# Mean nearest-neighbour distance and density of crystals of space group Fd-3m

This entry collects the mean nearest-neighbour distance and density of 19 crystals of space group Fd-3m. All values come from PBE calculations run in the unnamed code.

| crystal | mean nearest-neighbour distance (Å) | density (g/cm³) |
|---|---|---|
| In2Si2O7 | 1.885 | 6.090 |
| La2Zr2O7 | 2.179 | 5.939 |
| CsTe2O6 | 2.142 | 5.437 |
| CsS2O6 | 1.900 | 4.721 |
| SnS2 | 2.603 | 4.136 |
| Nb2C | 2.186 | 7.696 |
| NaTe2O6 | 2.129 | 4.331 |
| LiTe2O6 | 2.127 | 4.160 |
| RbTe2O6 | 2.136 | 4.968 |
| Si3N4 | 1.817 | 3.943 |
| Fe3O4 | 1.978 | 4.963 |
| CoNiSi4 | 2.315 | 4.894 |
| LiAl | 2.752 | 1.755 |
| Fe3Mo3N | 2.218 | 9.356 |
| Ge3Sb4 | 2.747 | 5.692 |
| Sn2SeS | 2.955 | 5.494 |
| TaNbC2 | 2.235 | 10.993 |
| KTe2O6 | 2.133 | 4.474 |
| In2Ge2O7 | 1.974 | 6.720 |

No consistent pattern links the density to the mean nearest-neighbour distance among these crystals. With a mean nearest-neighbour distance of 2.752 Å for LiAl and 2.747 Å for Ge3Sb4, the two are close in this respect, whereas the density is 1.755 g/cm³ for LiAl and 5.692 g/cm³ for Ge3Sb4.

The largest mean nearest-neighbour distance in the set belongs to Sn2SeS (2.955 Å), and the smallest belongs to Si3N4 (1.817 Å). In the sequence LiTe2O6 2.127 Å, NaTe2O6 2.129 Å, KTe2O6 2.133 Å, RbTe2O6 2.136 Å, CsTe2O6 2.142 Å, only one element changes, descending its group, and the mean nearest-neighbour distance goes up each time. With PBE, calculated volumes are typically somewhat larger than measured values, so the densities come out slightly low.